**Results for point defects in crystals that contain aluminium: maximum atomic spin moment and gap between filled and empty levels**

Runs in SIESTA 5.4.2 with vdW-DF-cx gave the maximum atomic spin moment and gap between filled and empty levels of the 7 point defects in crystals that contain aluminium listed in the table. Structures used here came from an earlier relaxation with PBE.

```
crystal	crystal structure	defect	max. spin moment of an atom (μB)	gap between filled and empty levels (eV)
AlGa3InAs5	R3m	Ga vacancy (site 3 of 3), cell of 29 atoms	0.20	0.00
Al2GaB2N5	R3m	6.67% C	0.43	0.00
YScAlN3	P3m1	C-doped, cell of 24 atoms	0.38	0.00
Al2InN3	Cm	In vacancy (site 2 of 2), cell of 35 atoms	0.63	0.09
Sc3AlIn2N6	P3m1	In vacancy (site 2 of 2), cell of 35 atoms	0.81	0.15
KAlMo2O8	P-3m1	Mo interstitial, cell of 37 atoms	1.82	0.44
Y2Sc2AlN5	Cm	16.7% Pb	0.18	0.08
```

In most cases, a crystal with a larger gap between filled and empty levels also showed a larger maximum atomic spin moment. Y2Sc2AlN5 with 16.7% Pb and Al2GaB2N5 with 6.67% C were one exception. Although Y2Sc2AlN5 with 16.7% Pb had the larger gap between filled and empty levels (0.08 eV, against 0.00 eV for Al2GaB2N5 with 6.67% C), its maximum atomic spin moment of 0.18 μB was smaller than the 0.43 μB of Al2GaB2N5 with 6.67% C.